## Crystals with the cubic perovskite structure that contain oxygen: band gap, lattice parameter a and formation energy

With LDA in VASP 6.6.1, the band gap, lattice parameter a and formation energy were calculated for 8 crystals with the cubic perovskite structure that contain oxygen. The table collects the results. The column for mean atomic mass comes straight from the formula of each crystal, not from the calculations.

```
crystal,mean atomic mass (u),band gap (eV),a (Å),formation energy (eV/atom)
SrHfO3,63,3.7,4.064,-3.77
MgNbO3,33,0.0,3.967,-2.43
CaNbO3,36,0.0,3.984,-3.04
SrNbO3,46,0.0,3.989,-3.18
NbPbO3,70,0.0,4.033,-2.30
NaMoO3,33,0.0,3.836,-2.41
TaPbO3,87,0.0,4.010,-2.44
CaSnO3,41,2.0,3.988,-2.47
```

Sorting by mean atomic mass brings out a trend: the lattice parameter a is mostly larger where the mean atomic mass is higher, even if not in every case. Against this tendency, TaPbO3 has a higher mean atomic mass than SrHfO3 (87 u against 63 u) but a smaller lattice parameter a (4.010 Å against 4.064 Å).